### Degree of spin polarisation near the Fermi level, net spin moment per atom and Fermi velocity of crystals that contain nickel

Calculations with rMS-RPBEl in VASP give the degree of spin polarisation near the Fermi level, net spin moment per atom and Fermi velocity of the 6 crystals that contain nickel listed here. The calculations start from structures that had already been relaxed with PBEsol. The mean atomic mass follows from the formula alone and does not come from the calculations.

| crystal | degree of spin polarisation (%) | mean atomic mass (u) | net moment per atom (μB) | mean Fermi velocity (×10⁵ m/s) |
|---|---|---|---|---|
| Ni2Pd (CdI2 type) | 71.41 | 75 | 0.607 | 3.1 |
| MnAlNiAu (Pmmm) | 24.19 | 84 | 1.009 | 3.9 |
| MnAlNiIr (Pmmm) | 28.99 | 83 | 1.114 | 4.7 |
| MnAlNiRh (Pmmm) | 21.85 | 61 | 1.138 | 5.0 |
| Co2NiRh (Pmm2) | 34.23 | 70 | 1.279 | 3.5 |
| FeCoNiPt (Pmmm) | 17.93 | 92 | 1.449 | 4.8 |

Crystals with a higher Fermi velocity tend to have a lower degree of spin polarisation near the Fermi level. One counterexample is MnAlNiIr, whose Fermi velocity of 4.7 ×10⁵ m/s is higher than that of MnAlNiAu (3.9 ×10⁵ m/s), although its degree of spin polarisation near the Fermi level, 28.99 %, is higher than the 24.19 % of MnAlNiAu. A mean Fermi velocity of 4.5 ×10⁵ m/s is found for the 3 crystals that contain manganese, against 3.8 ×10⁵ m/s for all other entries.